Calculated values: minimum optical phonon frequency, density and volume per atom of crystals that contain platinum

For 7 crystals that contain platinum, the table gives the minimum optical phonon frequency, density and volume per atom as calculated with CHGNet 0.3.0 in the chgnet package.

```
crystal        structure  min. optical phonon at Γ (cm⁻¹)  density (g/cm³)  volume per atom (Å³)
YPtSb       half-Heusler                               99              9.3                 24.20
Ag3Pt         Cu3Au type                               86             12.6                 17.14
LuPtSb      half-Heusler                               86             11.7                 23.23
ScPt3         Cu3Au type                               71             16.1                 16.26
In3Pt2             P-3m1                               19             11.6                 20.96
ThPt2Si2          P4/nmm                               11             12.5                 18.08
SrCaZrPtO6          Pmmm                             -341              6.2                 13.63
```

A higher minimum optical phonon frequency mostly goes with a larger volume per atom. Compared with In3Pt2, Ag3Pt has the higher minimum optical phonon frequency (86 cm⁻¹ against 19 cm⁻¹), yet its volume per atom is smaller, at 17.14 Å³ against 20.96 Å³. ScPt3 and ThPt2Si2 also run counter to the trend, with minimum optical phonon frequency values of 71 cm⁻¹ and 11 cm⁻¹ but volume per atom values of 16.26 Å³ and 18.08 Å³, respectively, i.e., a higher minimum optical phonon frequency but a smaller volume per atom for ScPt3. The minimum optical phonon frequency ranges from -341 cm⁻¹ for SrCaZrPtO6 to 99 cm⁻¹ for YPtSb.

Phonon frequencies below zero in this table are imaginary frequencies. They indicate that the structure is not stable in this form.